# Crystals of space group Amm2 and their calculated volume per atom and density

The table lists the volume per atom and density of 12 crystals of space group Amm2, calculated with PBE in VASP. Mean atomic mass is included as a quantity fixed by the formula, independent of the calculations.

| crystal | volume per atom (Å³) | density (g/cm³) | mean atomic mass (u) |
|---|---|---|---|
| LiF | 9.82 | 2.2 | 13 |
| BeSi | 11.17 | 2.8 | 19 |
| Na16Cu | 35.62 | 1.2 | 25 |
| HfB5C2 | 10.23 | 5.2 | 32 |
| TiTaSi4 | 14.68 | 6.4 | 57 |
| Sn2TeO3 | 17.44 | 6.6 | 69 |
| RbPd4N3 | 18.30 | 6.3 | 69 |
| SnBi2O5 | 29.59 | 4.3 | 77 |
| PbTeS4 | 26.30 | 4.9 | 77 |
| LuSc | 26.96 | 6.8 | 110 |
| BaTlN | 31.89 | 6.2 | 119 |
| PbS | 27.17 | 7.3 | 120 |

Crystals with a higher density tend to have a higher mean atomic mass as well. TiTaSi4 and SnBi2O5 run against this tendency. The density of TiTaSi4 is higher (6.4 g/cm³ against 4.3 g/cm³), yet its mean atomic mass is lower (57 u against 77 u). The lower density of SnBi2O5 relative to TiTaSi4 arises despite its heavier atoms. The explanation lies wholly in the space each atom occupies: 29.59 Å³ for SnBi2O5 and 14.68 Å³ for TiTaSi4. Among the crystals listed, PbS has the highest density (7.3 g/cm³) and Na16Cu the lowest (1.2 g/cm³). RbPd4N3 and BaTlN have nearly the same density (6.3 g/cm³ and 6.2 g/cm³) but clearly different values of mean atomic mass (69 u and 119 u). Volumes calculated with PBE tend to be somewhat larger than measured values, so the resulting densities are slightly low.